**Table of electron affinity and mean nearest-neighbour distance for films with (11-20) faces that contain fluorine**

I have now computed electron affinity and mean nearest-neighbour distance for 8 films with (11-20) faces that contain fluorine with PBEsol, running Quantum ESPRESSO 7.5, and the results are collected in the following table.

| crystal | crystal structure | film | electron affinity (eV) | mean nearest-neighbour distance (Å) |
|---|---|---|---|---|
| CsRbTiF6(11-20) | P3m1 | 6.0 Å | 2.6 | 2.072 |
| SrCdF4(11-20) | R-3m | 7.9 Å | 2.7 | 2.305 |
| LaAgF4(11-20) | R-3m | 6.2 Å | 2.8 | 2.323 |
| Sc3C2F(11-20) | P-3m1 | 8.3 Å | 3.0 | 2.157 |
| MgZnNF(11-20) | P-6m2 | 7.0 Å | 3.2 | 1.944 |
| CaHgI2F2(11-20) | R-3m | 3.9 Å | 3.8 | 2.389 |
| YTeF(11-20) | R-3m | 4.1 Å | 3.8 | 2.547 |
| RhF3(11-20) | R-3c | 9.8 Å | 6.9 | 1.944 |

As far as these results go, there is no clear link between electron affinity and mean nearest-neighbour distance. Of the crystals in the table, RhF3(11-20) has the largest electron affinity (6.9 eV) and CsRbTiF6(11-20) the smallest electron affinity (2.6 eV).